Crystals that contain molybdenum and their density of states near the Fermi level and mean nearest-neighbour distance

The table we put together listed the density of states near the Fermi level and mean nearest-neighbour distance of 9 crystals that contain molybdenum, all calculated with PBE in SIESTA.

```
crystal           DOS within 0.2 eV of the Fermi level (states/eV per atom)  mean nearest-neighbour distance (Å)
AgMo (P4/nmm)                                                         0.844                                 2.71
Mo2N (CdI2 type)                                                      0.777                                 2.15
CuMo (P4/nmm)                                                         0.627                                 2.58
Nb3MoSi4 (Pm)                                                         0.599                                 2.54
CrMo3CN3 (Pm)                                                         0.556                                 2.13
Mo3Ge (Pm-3n)                                                         0.540                                 2.56
WMo (P4/nmm)                                                          0.516                                 2.75
TaMoN2 (P-6m2)                                                        0.464                                 2.22
TiMo3N4 (P-3m1)                                                       0.439                                 2.17
```

Looking down the density of states near the Fermi level column, AgMo came out on top with 0.844 states/eV per atom, while TiMo3N4 was at the other end with 0.439 states/eV per atom. The mean nearest-neighbour distances and densities of states near the Fermi level in the table did not line up in any clear way. With almost equal mean nearest-neighbour distances (2.15 Å for Mo2N, 2.17 Å for TiMo3N4), the two still differed clearly in density of states near the Fermi level, 0.777 states/eV per atom against 0.439 states/eV per atom.